### Results for crystals that contain scandium: elastic constant C13, maximum zone-centre phonon frequency without LO shift and longitudinal speed of sound

The following table summarises the elastic constant C13, maximum zone-centre phonon frequency without LO shift and longitudinal speed of sound obtained so far for 12 crystals that contain scandium. Every value comes from a calculation with PET-OMat-S, run in UPET 0.3.1.

```
crystal	C13 (GPa)	max. phonon at Γ, no LO shift (cm⁻¹)	longitudinal speed of sound (km/s)
ScGaB2O6 (R-3)	91.3	1193.3	8.54
Sc4AlGa3N8 (P3m1)	107.9	716.6	7.47
Sc2TaNbN4 (P-6m2)	116.3	691.1	8.01
ScFeBi2O6 (R3)	50.5	631.0	4.70
Y2Sc4GaN7 (R3m)	82.8	622.7	7.76
Sc5In2N7 (I4/mmm)	112.9	610.9	7.96
ScFe2BiO6 (R3)	81.2	608.4	5.92
Y6ScInN8 (R-3m)	78.1	561.5	7.09
Sc2InN3 (I4/mmm)	116.8	558.6	7.70
ScV2BrN2 (P-6m2)	42.1	500.1	6.69
Sc2V2CuPt (P4/mmm)	90.0	240.9	4.33
ScAgSe2 (P4/mmm)	54.9	178.3	4.15
```

Among these crystals, Sc2InN3 has the highest elastic constant C13, at 116.8 GPa, while ScV2BrN2 has the lowest, at 42.1 GPa. In most cases, the crystals whose longitudinal speed of sound is higher are also those whose elastic constant C13 is higher. Against this trend, ScGaB2O6 combines a higher longitudinal speed of sound than Sc2InN3 (8.54 km/s versus 7.70 km/s) with an elastic constant C13 that is lower (91.3 GPa versus 116.8 GPa). Y6ScInN8 and Sc2V2CuPt form a further exception: Y6ScInN8 has the higher longitudinal speed of sound of the two (7.09 km/s against 4.33 km/s), yet its elastic constant C13 of 78.1 GPa is lower than the 90.0 GPa of Sc2V2CuPt. Although the longitudinal speed of sound of Y2Sc4GaN7 (7.76 km/s) is very close to that of Sc2InN3 (7.70 km/s), the two differ clearly in elastic constant C13, with 82.8 GPa against 116.8 GPa. Taking the mean elastic constant C13 separately, we obtain 102.6 GPa for the 3 crystals that contain indium and 79.7 GPa for all others.